**Table of calculated shear modulus and bulk modulus for crystals that contain titanium**

The table below lists the shear modulus and bulk modulus of 13 crystals that contain titanium, calculated with PET-OMat-S in UPET. The column for mean atomic mass is computed from the formula of each crystal and is independent of the method used. These results do not demonstrate that all of the crystals can be made, and some exist only as hypothetical structures.

\begin{tabular}{lrrrr}
\hline
crystal & structure & shear modulus (GPa) & bulk modulus (GPa) & mean atomic mass (u) \\
\hline
Ti3CoPt2Si2Ge & Amm2 & 78.45 & 174.2 & 80.2 \\
TiGaSb & Fdd2 & 56.39 & 90.5 & 79.8 \\
ZrTiWC2 & R3m & 116.98 & 209.2 & 69.4 \\
Hf3Ti3Al2C4 & P-3m1 & 112.69 & 153.7 & 65.1 \\
Ti2Al3NiRu4 & P4mm & 97.76 & 188.7 & 64.0 \\
La2TiRuO6 & R-3 & 60.77 & 179.4 & 52.3 \\
Ti2TaNbSi8 & C222 & 116.49 & 158.7 & 49.5 \\
Ti5Al4Cu & P4/mmm & 55.01 & 111.0 & 41.1 \\
TiV2C & Cmcm & 102.12 & 213.5 & 40.4 \\
Ti2NbVCr2N6 & P3m1 & 122.34 & 254.9 & 35.6 \\
ZrTi2MnO6 & R3 & 59.07 & 171.7 & 33.8 \\
Ti3C2F & P-4m2 & 50.43 & 139.9 & 31.1 \\
KScTi2O6 & P4/mmm & 66.65 & 173.9 & 27.6 \\
\hline
\end{tabular}

As a rule, the crystals whose bulk modulus is higher are also those whose shear modulus is higher. The tendency is not without exceptions. One departure from the trend concerns La2TiRuO6 and Hf3Ti3Al2C4. With a bulk modulus of 179.4 GPa, La2TiRuO6 lies above Hf3Ti3Al2C4 at 153.7 GPa, but its shear modulus, 60.77 GPa, is lower than that of Hf3Ti3Al2C4, 112.69 GPa. At the two ends of the range in bulk modulus are TiGaSb, with 90.5 GPa, and Ti2NbVCr2N6, with 254.9 GPa.